**Calculated ionisation energy, electron affinity and band gap of films with (110) faces**

Listed here are the ionisation energy, electron affinity and band gap of 7 films with (110) faces. Each value was computed with RPBE in SIESTA. The crystal structures used here were relaxed beforehand with PBE.

```
crystal       crystal structure              film  ionisation energy (eV)  electron affinity (eV)  band gap (eV)
GeSn(110)           zinc blende  11.0 Å, H-capped                   4.385                   3.927            0.5
GaCuSe2(110)              I-42d             8.0 Å                   5.062                   3.859            1.2
GaInN2(110)               I-42d             3.4 Å                   5.258                   3.651            1.6
AlCuSe2(110)              I-42d             8.0 Å                   5.129                   3.648            1.5
ZrSiO4(110)            I4_1/amd             9.4 Å                   7.577                   3.481            4.1
Si2N2O(110)              Cmc2_1            14.2 Å                   6.583                   2.893            3.7
LiCuO(110)               I4/mmm             6.0 Å                   3.902                   2.067            1.8
```

At 3.927 eV, the electron affinity of GeSn(110) is the largest here. The electron affinity of LiCuO(110), 2.067 eV, is the smallest. In general, the larger the band gap, the smaller the electron affinity. One exception is ZrSiO4(110) against LiCuO(110). ZrSiO4(110) has the larger band gap (4.1 eV against 1.8 eV), but its electron affinity is larger: 3.481 eV against 2.067 eV. Crystals that contain oxygen, 3 of them, have a mean electron affinity of 2.814 eV. The remaining ones have a mean of 3.771 eV.